Below are density of states near the Fermi level and work function of 6 films that contain lanthanum, calculated with LDA using CP2K 2026.2. Geometries come from an earlier relaxation with r2SCAN.

```
crystal        crystal structure    film  DOS within 0.2 eV of the Fermi level (states/eV per atom)  work function (eV)
La2InNi2(100)             P4/mbm   7.5 Å                                                        0.7                 2.8
LaNiSi2(001)                Cmcm   4.1 Å                                                        0.8                 3.8
LaNi2P2(100)              I4/mmm   5.9 Å                                                        0.8                 4.0
LaCo2Ge2(100)             I4/mmm   8.0 Å                                                        0.7                 4.2
LaC2(001)                 I4/mmm  16.3 Å                                                        0.3                 4.3
La2SbTe3(100)             P4/nmm   6.6 Å                                                        0.6                 4.4
```

- The work function and the density of states near the Fermi level tend to move in opposite directions: larger work function, lower density of states near the Fermi level.
- An exception: LaNi2P2(100) has a larger work function than La2InNi2(100) (4.0 eV, 2.8 eV), and still its density of states near the Fermi level is higher (0.8 states/eV per atom, 0.7 states/eV per atom).
- At 4.4 eV, the work function of La2SbTe3(100) is the largest here. The work function of La2InNi2(100), 2.8 eV, is the smallest.